### Transverse speed of sound and bulk modulus of crystals that contain chromium

MACE 0.3.16 calculations with MACE-MPA-0 gave the transverse speed of sound and bulk modulus of the 16 crystals that contain chromium tabulated below. Mean atomic masses follow from the formulas, not from the calculations.

| crystal | structure | mean atomic mass (u) | transverse speed of sound (km/s) | bulk modulus (GPa) |
|---|---|---|---|---|
| Ta3NbCr8 | P3m1 | 87.6 | 2.7 | 216.4 |
| CrRuAs2 | Pmc2_1 | 75.7 | 2.6 | 109.4 |
| Hf2CrN3 | C2/c | 75.2 | 2.9 | 210.7 |
| LiCrAsI | P3m1 | 65.2 | 1.8 | 34.7 |
| ZrCr2 | cubic Laves | 65.1 | 2.3 | 189.4 |
| HfCrCN | P4/mmm | 64.1 | 3.9 | 242.4 |
| Ta5Cr5N12 | P321 | 60.6 | 2.6 | 173.0 |
| CrFe2Co2Ni7 | P-4m2 | 57.7 | 3.5 | 203.6 |
| CrFeCoNi | Pmm2 | 56.4 | 3.3 | 172.2 |
| TaCr3Si4 | R3 | 56.2 | 3.5 | 184.6 |
| TiCrAgS4 | Imma | 48.0 | 2.5 | 84.1 |
| Cr3GaN | Pm-3m | 47.9 | 3.3 | 210.8 |
| Ba2CrSi2O8 | P4bm | 39.3 | 2.8 | 81.5 |
| ZrTiCrN3 | P3m1 | 38.9 | 4.2 | 242.1 |
| CrN | rock salt | 33.0 | 2.4 | 145.4 |
| CrC | rock salt | 32.0 | 4.4 | 349.8 |

The highest transverse speed of sound belongs to CrC (4.4 km/s), the lowest transverse speed of sound to LiCrAsI (1.8 km/s). A higher transverse speed of sound tends to go with a higher bulk modulus. Ba2CrSi2O8 and ZrCr2 run against the tendency. Ba2CrSi2O8 has the higher transverse speed of sound, 2.8 km/s against 2.3 km/s, yet the lower bulk modulus, 81.5 GPa against 189.4 GPa.